**Calculated substitution energy, change in volume per atom and distance to the site's neighbours of point defects in crystals that contain oxygen**

This table summarizes calculated values of substitution energy, change in volume per atom and distance to the site's neighbours for 12 point defects in crystals that contain oxygen. Each value comes from PET-MAD-S 1.6, as implemented in UPET 0.3.1.

| crystal | crystal structure | defect | substitution energy (eV) | change in volume (%) | mean distance to neighbours (Å) |
|---|---|---|---|---|---|
| RuBiO3 | R3c | Pb-doped, cell of 30 atoms | −0.2 | 0.9 | 2.552 |
| GeO2 | P4_2/mnm | Sb-doped, cell of 24 atoms | 2.0 | 3.4 | 1.971 |
| In2Ag3BiO6 | C2/m | Sn-doped, cell of 36 atoms | 0.1 | 0.2 | 2.096 |
| ReMoO6 | P4mm | V-doped, cell of 32 atoms | −0.8 | 0.0 | 1.904 |
| Na3InO2 | Pmmm | Pb-doped, cell of 24 atoms | 0.1 | 1.3 | 2.413 |
| MgZn3CdO5 | R3m | Sn-doped, cell of 40 atoms | 0.0 | 0.3 | 2.149 |
| CaCuO2 | P4/mmm | Ga-doped, cell of 32 atoms | −1.5 | 0.9 | 1.891 |
| WO3 | Im-3 | Mo-doped, cell of 32 atoms | 1.4 | 3.0 | 1.890 |
| Sr2Cu3O5 | Cmmm | Li-doped, cell of 40 atoms | −2.1 | −0.2 | 2.039 |
| BaSnO3 | cubic perovskite | In-doped, cell of 40 atoms | 2.0 | 0.9 | 2.132 |
| Y2AgAuO4 | P-6m2 | Sn-doped, cell of 32 atoms | 6.1 | −1.3 | 2.111 |
| Mg2Zn3CdO6 | Cm | La-doped, cell of 36 atoms | −0.4 | 3.6 | 2.274 |

Among these crystals, Sn-doped Y2AgAuO4 has the highest substitution energy, at 6.1 eV, while Li-doped Sr2Cu3O5 has the lowest, at −2.1 eV. Knowing the substitution energy of a crystal in this set says little about its change in volume per atom.